A table of band gaps for crystals that contain oxygen

This table gives calculated values of band gaps for 8 crystals that contain oxygen. The calculations were done with PBE in GPAW 26.7.0. A separate method, PBEsol, was used to relax the crystal structures before these calculations were run. The mean atomic mass is fixed by the formula alone, so it does not depend on the calculations.

```
crystal	structure	band gap (eV)	mean atomic mass (u)
Li2HfO3	C2/m	4.690	40.06
Sc3InO6	R3	4.095	34.57
Cs3GaO3	C2/m	3.016	73.78
HfSnO4	P2_1/c	2.677	60.20
CaTi2PbO6	P4/mmm	1.987	43.90
Ca2TiSnO6	P4/mmm	1.895	34.27
SrTi2GeO6	P4mm	1.274	35.20
ZrWO5	Pmn2_1	1.063	50.72
```

Sorting the table by band gap does not put the mean atomic mass into any recognisable order.